Crystals that contain indium: band gap and formation energy

We ran LDA calculations in SIESTA for 9 crystals that contain indium. The table shows the resulting band gap and formation energy. The column with mean atomic mass is not a result of the calculations. It follows directly from the formula.

| crystal | structure | band gap (eV) | formation energy (eV/atom) | mean atomic mass (u) |
|---|---|---|---|---|
| Al3Ga2InP6 | Pm | 1.314 | -0.46 | 43 |
| Ga2In2AsP3 | Pmm2 | 0.713 | -0.27 | 67 |
| Sc4AlInN6 | Cm | 0.513 | -1.98 | 34 |
| InBi3S6 | R3m | 0.480 | -0.56 | 93 |
| Sc4AlInN6 | Cmmm | 0.249 | -1.96 | 34 |
| TiInNi | Amm2 | 0.000 | -0.13 | 74 |
| Ga2In2SbAsP2 | Pm | 0.000 | -0.21 | 78 |
| In4Pt | Im-3m | 0.000 | -0.08 | 131 |
| InAg6Sn | P4/mmm | 0.000 | -0.04 | 110 |

Compare the formation energy and band gap columns. Mostly, where the formation energy is higher, the band gap is smaller. Not all crystals follow it. Ga2In2AsP3 has a higher formation energy than Sc4AlInN6 (Cmmm), -0.27 eV/atom versus -1.96 eV/atom. Its band gap, however, is larger: 0.713 eV versus 0.249 eV. Group the crystals by whether they contain aluminium. The 3 that do have a mean band gap of 0.692 eV. Those that do not have a mean of 0.199 eV.